Here we look at 8 crystals of four elements. The table shows their density of states near the Fermi level and Fermi velocity. We calculated these values with RPBE, using GPAW. Before these calculations, the structures were relaxed. The method used for that step was PBEsol. The mean atomic mass was not computed by the program. It is simply worked out from the formula.

| crystal | DOS within 0.2 eV of the Fermi level (states/eV per atom) | mean Fermi velocity (×10⁵ m/s) | mean atomic mass (u) |
|---|---|---|---|
| TiNiPtRu (P4mm) | 1.07 | 2.142 | 100.68 |
| TaVCN (P3m1) | 0.66 | 2.876 | 64.48 |
| NbVCN (P3m1) | 0.65 | 2.786 | 42.47 |
| MgFeCuMo (P4mm) | 0.64 | 3.547 | 59.91 |
| CuAgPdBi (P3m1) | 0.38 | 7.595 | 121.70 |
| GaInAsN (P3m1) | 0.30 | 4.312 | 68.37 |
| GaInSbN (Pmm2) | 0.28 | 7.535 | 80.08 |
| CsGaSeO (Pmm2) | 0.18 | 3.311 | 74.40 |

Let us start with the density of states near the Fermi level. TiNiPtRu has the highest density of states near the Fermi level in the table, at 1.07 states/eV per atom. CsGaSeO has the lowest, at 0.18 states/eV per atom. Now compare the density of states near the Fermi level with the Fermi velocity. Crystals with a higher density of states near the Fermi level mostly have a lower Fermi velocity. This is a tendency, not a strict rule. The trend has exceptions, and CuAgPdBi and CsGaSeO are one example. CuAgPdBi has a higher density of states near the Fermi level than CsGaSeO (0.38 states/eV per atom versus 0.18 states/eV per atom). Still, the Fermi velocity of CuAgPdBi is higher (7.595 ×10⁵ m/s versus 3.311 ×10⁵ m/s).

Keep one limit in mind. These calculations do not show whether all of these crystals can be made. Some are known only on paper.